## Data on crystals that contain strontium: band gap and effective electron mass

Below are the band gap and effective electron mass of 11 crystals that contain strontium. All values come from LDA+U calculations run in SIESTA. Structures used here come from an earlier relaxation with PBE.

| crystal | structure | band gap (eV) | electron mass (mₑ) |
|---|---|---|---|
| BaSrHf2O6 | I-42m | 3.66 | 0.60 |
| Sr2HfSnO6 | I4/m | 3.66 | 0.37 |
| Sr2ZrHfO6 | I4/m | 3.65 | 0.64 |
| SrCaHf2O6 | P4/mmm | 3.50 | 0.47 |
| SrCaZr2O6 | P4/mmm | 3.11 | 0.49 |
| Sr2ZrTiO6 | Amm2 | 2.89 | 0.73 |
| Sr2HfTiO6 | I4/m | 2.79 | 0.75 |
| BaSrHfTiO6 | I-4 | 2.57 | 0.64 |
| SrCaTi2O6 | P4/mmm | 2.18 | 0.61 |
| SrTiO3 | P4mm | 2.05 | 0.63 |
| SrCaSn2O6 | P4/mmm | 0.73 | 0.16 |

At 0.75 mₑ, the effective electron mass of Sr2HfTiO6 is the largest in the table. The smallest is that of SrCaSn2O6, at 0.16 mₑ. Here the effective electron mass shows no consistent relation to the band gap.